Ran 18 point defects in crystals that contain germanium in UPET 0.3.1 with PET-OMAD-S. The table lists the resulting change in volume per atom and distance to the site's neighbours.

| crystal | crystal structure | defect | change in volume (%) | mean distance to neighbours (Å) |
|---|---|---|---|---|
| Si4Ge3Sn2C3 | P3m1 | 16.7% N | 0.597 | 1.8100 |
| GeN2 | Pa-3 | 12.5% F | 3.967 | 2.0835 |
| GeO2 | rutile | 12.5% F | 6.662 | 2.1060 |
| Si4GeC3 | P-43m | 12.5% Ga | 1.145 | 2.1170 |
| Si9Ge5 | R3m | P-doped, cell of 42 atoms | -0.583 | 2.3340 |
| Si2Ge | P3m1 | Ga-doped, cell of 36 atoms | 0.080 | 2.3886 |
| Si5Ge4Sn | Imm2 | 20% Ga | 1.528 | 2.4260 |
| Ge11Sn | P3m1 | P-doped, cell of 48 atoms | -0.147 | 2.4455 |
| Ge | P6_3/mmc | Al-doped, cell of 36 atoms | 0.257 | 2.4530 |
| Ge3Sn | Pmn2_1 | 8.33% P | -0.546 | 2.4822 |
| GeSn | zinc blende | 6.25% Al | -1.343 | 2.4918 |
| Ge2TeS | Cm | P-doped, −2% biaxial strain in the (100) plane, cell of 36 atoms | -0.634 | 2.5042 |
| GePb | zinc blende | 25% Al | -7.008 | 2.5130 |
| Si3Ge4Sn | R3m | 6.25% As | 0.421 | 2.5449 |
| SiGe2Sn3 | Imm2 | 25% As | 1.101 | 2.6255 |
| Si2GeSn | P3m1 | 11.1% Bi | 0.825 | 2.6778 |
| Pd4Si3Ge | Pm | 8.33% Sb, −3% biaxial strain in the (010) plane | 2.084 | 2.6953 |
| WSiGe | I4mm | 11.1% Sb | 1.844 | 2.7282 |

Largest value of distance to the site's neighbours is for WSiGe with 11.1% Sb (2.7282 Å). Smallest is for Si4Ge3Sn2C3 with 16.7% N (1.8100 Å). Change in volume per atom shows no clear dependence on distance to the site's neighbours in these rows. Close in distance to the site's neighbours, not in change in volume per atom. GeO2 with 12.5% F: 2.1060 Å and 6.662 %. Si4GeC3 with 12.5% Ga: 2.1170 Å and 1.145 %.